**Computed density of states near the Fermi level and volume per atom across a set of crystals of space group P-6m2**

Using VASP, the density of states near the Fermi level and volume per atom of the 7 crystals of space group P-6m2 collected in this table were computed with optB88-vdW.

```
crystal  DOS within 0.2 eV of the Fermi level (states/eV per atom)  volume per atom (Å³)
ZrNb3N4                                                      0.230                 11.06
ZnAgSi                                                       0.232                 17.27
ZrHf3N4                                                      0.273                 11.79
NbMoN2                                                       0.475                 10.67
ZrMo3N4                                                      0.481                 10.64
NbPt6Mo                                                      0.598                 15.83
NbVC2                                                        0.610                 12.05
```

The lowest density of states near the Fermi level is found for ZrNb3N4 (0.230 states/eV per atom), the highest density of states near the Fermi level for NbVC2 (0.610 states/eV per atom). Within this set, the volume per atom does not follow the density of states near the Fermi level in any obvious way.